# Elastic constant C33 and elastic constant C13 for crystals that contain magnesium

The unnamed code was used with r2SCAN+rVV10 to calculate the elastic constant C33 and elastic constant C13 of the 7 crystals that contain magnesium tabulated below.

| crystal | C33 (GPa) | C13 (GPa) |
|---|---|---|
| MgH2O2 (P-3m1) | 79.71 | 16.70 |
| BaMg4Si3 (P4/mmm) | 109.71 | 28.00 |
| MgSiAs2 (I-42d) | 76.28 | 56.05 |
| MgSiP2 (I-42d) | 87.93 | 67.93 |
| MgGeO3 (R-3) | 318.10 | 90.48 |
| MgTiO3 (R3c) | 287.65 | 102.75 |
| MgBe3O4 (I-42m) | 250.24 | 155.90 |

The values of elastic constant C33 span from 76.28 GPa (MgSiAs2) up to 318.10 GPa (MgGeO3). Crystals with a higher elastic constant C13 generally also have a higher elastic constant C33, although the pattern is not without exceptions. MgBe3O4 and MgGeO3 go against this tendency. The elastic constant C13 of MgBe3O4 is higher (155.90 GPa compared with 90.48 GPa), but its elastic constant C33, at 250.24 GPa, is lower than the 318.10 GPa of MgGeO3. Averaged over the 4 entries that contain oxygen, the elastic constant C33 is 233.93 GPa, compared with 91.31 GPa for the rest.